The 11 crystals that contain palladium in the table below were treated with PBEsol+DMFT in w2dynamics, and their calculated quasiparticle mass enhancement, maximum instantaneous d-shell moment and Sommerfeld coefficient are listed. The crystal structures used in these calculations had previously been relaxed with r2SCAN. The DMFT results are for the paramagnetic state at 600 K.

| crystal | mass enhancement | max. instantaneous moment of a d shell (μB) | Sommerfeld coefficient γ (mJ/(K²·mol of atoms)) |
|---|---|---|---|
| AlPd4 (I4/m) | 1.051 | 0.68 | 0.8 |
| Pd2B (I4/mcm) | 1.043 | 0.81 | 0.9 |
| In7Au4Pd (P-43m) | 1.005 | 0.64 | 1.1 |
| TaPd2 (I4/mmm) | 1.012 | 0.81 | 1.2 |
| TiPdTe4 (P-3m1) | 1.191 | 1.56 | 1.4 |
| AuPd (CsCl type) | 1.055 | 0.65 | 1.5 |
| TaPd (P4/mmm) | 1.012 | 0.82 | 1.8 |
| Ti2Pd3WGe3 (Amm2) | 1.171 | 1.66 | 2.0 |
| AlPd7 (Fm-3m) | 1.158 | 0.71 | 3.0 |
| AuPd3 (I4/mmm) | 1.204 | 0.70 | 4.3 |
| Pd2Pt7 (P-31m) | 1.033 | 0.77 | 4.9 |

At 1.66 μB, the maximum instantaneous d-shell moment of Ti2Pd3WGe3 is the largest in the set. The smallest value, 0.64 μB, belongs to In7Au4Pd. The quasiparticle mass enhancement gives no useful indication of the maximum instantaneous d-shell moment for the crystals listed here. Crystals that contain gold, of which there are 3, show a mean maximum instantaneous d-shell moment of 0.66 μB, against 0.98 μB for the rest of the table.